The Young's modulus and elastic constant C44 of 10 crystals that contain silicon are given below. These values come from calculations with PET-OMAD-S in UPET.

| crystal | structure | Young's modulus (GPa) | C44 (GPa) |
|---|---|---|---|
| Si4Ge7Sn5 | P3m1 | 70.91 | 24.5 |
| Zr3Si3N8 | P31c | 104.31 | 28.3 |
| HgSiN2 | R3m | 153.51 | 45.4 |
| Si9Sn | I-4 | 111.97 | 55.1 |
| SiO2 | P4_32_12 | 53.56 | 67.7 |
| Si2B13 | R-3m | 224.25 | 75.2 |
| LaRh2Si2 | I4/mmm | 189.18 | 92.8 |
| HfCo2Si2 | I4/mmm | 262.73 | 111.3 |
| Ti3SiB2 | P6_3/mmc | 180.07 | 129.6 |
| Si7GeC8 | F-43m | 399.87 | 218.3 |

The highest Young's modulus in the table belongs to Si7GeC8, at 399.87 GPa. The lowest belongs to SiO2, at 53.56 GPa. A tendency appears when we sort by the elastic constant C44. As the elastic constant C44 becomes higher, the Young's modulus mostly becomes higher. SiO2 and Zr3Si3N8 run against this tendency. Although SiO2 has the higher elastic constant C44 (67.7 GPa, compared with 28.3 GPa for Zr3Si3N8), its Young's modulus of 53.56 GPa is lower than the 104.31 GPa of Zr3Si3N8.